## Crystals of three elements compared by maximum atomic spin moments

This table holds calculated values of maximum atomic spin moments for 16 crystals of three elements. The calculations used HSE06 and were run in the unnamed code. All crystals entered the calculations in structures previously relaxed with rVV10. No calculation was needed for the mean atomic mass, which follows from the formula.

```
crystal  structure  max. spin moment of an atom (μB)  mean atomic mass (u)
TiPbCl6       Pmma                               0.7                    58
TiGaCl6         R3                               0.8                    41
NiH2O2       P-3m1                               1.7                    19
VNi3Te8       C2/m                               1.9                   104
VMoCl6       P-31m                               1.9                    45
VMoBr6       P-31m                               2.1                    78
CoCuSe2      P-4m2                               2.5                    70
NbFeS4       P-6m2                               2.7                    46
CrPS3         C2/m                               2.9                    36
VCrTe4       P-3m1                               3.3                   102
FeCoTe2      P-4m2                               3.4                    92
CdFeBr4       C2/m                               3.7                    81
MnPS4         C2/m                               3.8                    36
Mn2SeS        P4mm                               4.0                    55
MnPbCl6       Pmma                               4.1                    59
Mn2AsBr       P3m1                               4.2                    66
```

The maximum atomic spin moment is largest for Mn2AsBr at 4.2 μB and smallest for TiPbCl6 at 0.7 μB. Sorting the crystals by maximum atomic spin moment gives no recognizable pattern in the mean atomic mass. Crystals that contain manganese (4 in the table) reach a mean maximum atomic spin moment of 4.0 μB, compared with 2.3 μB for the rest.